This table contains 13 point defects in crystals that contain magnesium and their maximum gap near the Fermi level and maximum atomic spin moment, each calculated with mBJ in VASP 6.6.1. Structural relaxation preceded these calculations and was carried out with PBE.

| crystal | crystal structure | defect | max. gap near the Fermi level (eV) | max. spin moment of an atom (μB) |
|---|---|---|---|---|
| MgZn4CdO6 | Cm | F interstitial, cell of 25 atoms | 2.6 | 0.2 |
| MgO | Pm-3n | H interstitial, cell of 25 atoms | 3.8 | 0.0 |
| MgTlH3 | cubic perovskite | Cd-doped, cell of 40 atoms | 0.6 | 0.4 |
| MgC2 | I4/mmm | B-doped, cell of 24 atoms | 2.0 | 0.5 |
| MgZn2CdO4 | Amm2 | 25% Fe | 0.9 | 3.6 |
| MgNi2O4 | I4_1/a | In-doped, cell of 28 atoms | 1.1 | 1.3 |
| Mg2SiSnN4 | I-4 | O-doped, cell of 32 atoms | 1.9 | 0.3 |
| MgCdSn2O6 | R3 | Ag-doped, cell of 40 atoms | 1.7 | 0.5 |
| Mg2SiGeN4 | Pc | N vacancy (site 4 of 4), cell of 31 atoms | 1.8 | 0.2 |
| MgGeO3 | C2/c | 25% Li | 2.6 | 0.5 |
| Mg3ZnO4 | Pm-3m | H interstitial, cell of 33 atoms | 2.6 | 0.3 |
| Mg3Al2N4 | C2/c | 8.33% Na | 3.7 | 0.1 |
| MgTe | wurtzite | In-doped, cell of 36 atoms | 1.8 | 0.3 |

Across the table, the maximum atomic spin moment generally falls as the maximum gap near the Fermi level rises. The tendency does not hold for MgGeO3 with 25% Li and the N vacancy in Mg2SiGeN4. Although MgGeO3 with 25% Li has the larger maximum gap near the Fermi level, 2.6 eV compared with 1.8 eV, its maximum atomic spin moment of 0.5 μB is larger than the 0.2 μB of the N vacancy in Mg2SiGeN4.